## Table of electron affinity, band gap and ionisation energy for films that contain silicon

The electron affinity, band gap and ionisation energy given here for 14 films that contain silicon came from HSE06@PBE calculations run in GPAW. The crystal structures had been relaxed with PBE before these calculations.

| crystal | crystal structure | film | electron affinity (eV) | band gap (eV) | ionisation energy (eV) |
|---|---|---|---|---|---|
| Ga2SiGeO7(010) | Cm | 8.1 Å | 5.2 | 3.54 | 8.71 |
| ZnSiP2(110) | I-42d | 9.6 Å | 4.4 | 1.67 | 6.06 |
| SiGe2Sn3C6(010) | Cm | 15.3 Å | 4.3 | 1.20 | 5.49 |
| CdSiAs2(110) | I-42d | 4.2 Å | 4.1 | 1.63 | 5.73 |
| ZnSiN2(11-20) | P3m1 | 4.6 Å | 4.1 | 2.49 | 6.57 |
| SiO2(010) | Pna2_1 | 7.1 Å | 4.0 | 5.45 | 9.45 |
| SiGeN2O(010) | Cc | 8.6 Å | 3.9 | 3.61 | 7.47 |
| SiGe4(100) | C2/m | 17.4 Å, H-capped | 3.6 | 1.19 | 4.77 |
| Si3Ge(001) | P2/m | 13.5 Å, H-capped | 3.4 | 1.33 | 4.78 |
| SiGe(110) | zinc blende | 15.9 Å, H-capped | 3.3 | 1.53 | 4.83 |
| SiSn(110) | zinc blende | 4.3 Å, H-capped | 2.8 | 2.57 | 5.37 |
| MgSiO3(001) | C2/c | 9.9 Å | 2.8 | 4.77 | 7.55 |
| ZrSiO4(001) | I4_1/a | 5.3 Å | 2.5 | 6.12 | 8.65 |
| SiC(10-10) | wurtzite | 16.1 Å, H-capped | 2.0 | 3.51 | 5.49 |

The ionisation energy ranged from 4.77 eV for SiGe4(100) to 9.45 eV for SiO2(010). A larger band gap tended to go with a higher ionisation energy in this table. An example that did not follow was SiSn(110) against CdSiAs2(110). The band gap was 2.57 eV for SiSn(110) and 1.63 eV for CdSiAs2(110), yet the ionisation energy of SiSn(110) (5.37 eV) was lower than that of CdSiAs2(110) (5.73 eV).